**Computed lattice parameter a, density of states near the Fermi level and Drude plasma energy for crystals of the Cu3Au type**

Below are 12 crystals of the Cu3Au type. The lattice parameter a, density of states near the Fermi level and Drude plasma energy shown for them are r2SCAN results from the unnamed code.

| crystal | a (Å) | DOS within 0.2 eV of the Fermi level (states/eV per atom) | Drude plasma energy (eV) |
|---|---|---|---|
| Sc3In | 4.52 | 1.784 | 3.30 |
| ScZr3 | 4.54 | 1.479 | 4.60 |
| Zr3Hf | 4.52 | 1.397 | 6.10 |
| TiCu3 | 3.74 | 1.199 | 5.22 |
| Ti3In | 4.15 | 1.014 | 3.14 |
| Ti3Ga | 4.01 | 0.944 | 3.47 |
| MgPd3 | 3.93 | 0.876 | 6.04 |
| AgPt3 | 3.97 | 0.854 | 6.53 |
| InPt3 | 4.01 | 0.716 | 5.00 |
| CuW3 | 3.90 | 0.483 | 6.52 |
| Ag3Pt | 4.05 | 0.287 | 7.13 |
| MgAg3 | 4.12 | 0.269 | 8.98 |

In the table, Sc3In has the highest density of states near the Fermi level. That value is 1.784 states/eV per atom. At the other end sits MgAg3, with 0.269 states/eV per atom. Now compare the Drude plasma energy with the density of states near the Fermi level. Crystals whose Drude plasma energy is higher mostly have a lower density of states near the Fermi level. This is a tendency, not a strict rule. Compare ScZr3 with Ti3In. The Drude plasma energy is 4.60 eV for ScZr3 and 3.14 eV for Ti3In. The density of states near the Fermi level is 1.479 states/eV per atom for ScZr3 and 1.014 states/eV per atom for Ti3In. So here the trend breaks, since the density of states near the Fermi level of ScZr3 is higher. One more exception involves Zr3Hf and Ti3Ga. On Drude plasma energy, Zr3Hf is ahead with the higher value: 6.10 eV against 3.47 eV. On density of states near the Fermi level, though, Zr3Hf comes out higher: 1.397 states/eV per atom against 0.944 states/eV per atom. 3 of the crystals contain silver. Their average density of states near the Fermi level comes to 0.470 states/eV per atom. The other crystals average 1.099 states/eV per atom.